# Calculated volume per atom, density and formation energy of crystals that contain phosphorus

For 11 crystals that contain phosphorus I computed volume per atom, density and formation energy at the PBEsol level in VASP. The table gives the values. I note that calculations like these cannot tell which of the crystals can be made. Some of them exist only on paper.

```
crystal,structure,volume per atom (Å³),density (g/cm³),formation energy (eV/atom)
Ga2In4Sb3AsP2,P1,28.109,5.419,-0.1419
GaIn3As3P,Pmm2,26.012,5.346,-0.2150
AlSbP2,R3m,25.347,3.451,-0.0253
Al2In6SbAsP6,Cm,25.345,4.608,-0.2418
Al5SbAs2P2,I-4m2,23.043,3.376,-0.3886
ZnCd3P8,C222,20.754,4.337,-0.1187
Ga4P3F3,Cm,16.964,4.197,-1.2045
GaBAsP,Pmm2,16.602,4.662,-0.0858
Mg2InPO2,I4/mmm,14.405,4.350,-1.6034
B3SbAsP,Imm2,14.225,5.060,0.0636
Ni2PF,P3m1,11.833,5.872,-0.5901
```

I find the highest density for Ni2PF (5.872 g/cm³) and the lowest for Al5SbAs2P2 (3.376 g/cm³). Within this set, the density does not follow the volume per atom in any recognizable manner. To get the density in g/cm³, I take the mean atomic mass in u, divide it by the volume per atom in Å³ and multiply by 1.6605. For the 3 crystals that contain aluminium, the density averages 3.812 g/cm³. For all other crystals in the table it averages 4.905 g/cm³.